For 15 crystals of space group Cmmm the table gives formation energy and effective electron mass. The numbers were calculated with PBEsol, run in SIESTA 5.4.2. Mean atomic mass is read off the composition, so it is not a result of the runs.

| crystal | formation energy (eV/atom) | mean atomic mass (u) | electron mass (mₑ) |
|---|---|---|---|
| Ca3PbF8 | −3.7110 | 39.95 | 1.196 |
| Y2PF3 | −2.9775 | 44.30 | 0.970 |
| YNbO4 | −3.2410 | 40.97 | 0.809 |
| VGaO4 | −2.1410 | 30.78 | 0.707 |
| Ba2SrHf2TiO9 | −3.5287 | 60.74 | 0.684 |
| BaSr2Zr2SnO9 | −3.1873 | 50.51 | 0.523 |
| NbBiO4 | −2.1238 | 60.98 | 0.520 |
| ScPO4 | −2.5767 | 23.32 | 0.490 |
| Ba2SrHf3O9 | −3.6024 | 69.45 | 0.448 |
| Na2YS2F | −2.0711 | 36.33 | 0.397 |
| ZrGeO4 | −2.4984 | 37.98 | 0.338 |
| Na2YTe2F | −1.7017 | 68.18 | 0.317 |
| ScAsO4 | −2.1608 | 30.65 | 0.298 |
| LiInO2 | −1.7185 | 38.44 | 0.268 |
| Cs2Pb2I3Br3 | −1.4152 | 130.06 | 0.160 |

A larger effective electron mass usually comes with a lower formation energy here, with some exceptions. VGaO4 breaks this: its effective electron mass is larger than that of Ba2SrHf3O9, 0.707 mₑ against 0.448 mₑ, yet its formation energy is higher, −2.1410 eV/atom against −3.6024 eV/atom. With effective electron mass values of 0.523 mₑ and 0.520 mₑ, BaSr2Zr2SnO9 and NbBiO4 are close. Their formation energies, −3.1873 eV/atom and −2.1238 eV/atom, are far apart. The largest effective electron mass belongs to Ca3PbF8, at 1.196 mₑ, and the smallest effective electron mass to Cs2Pb2I3Br3, at 0.160 mₑ.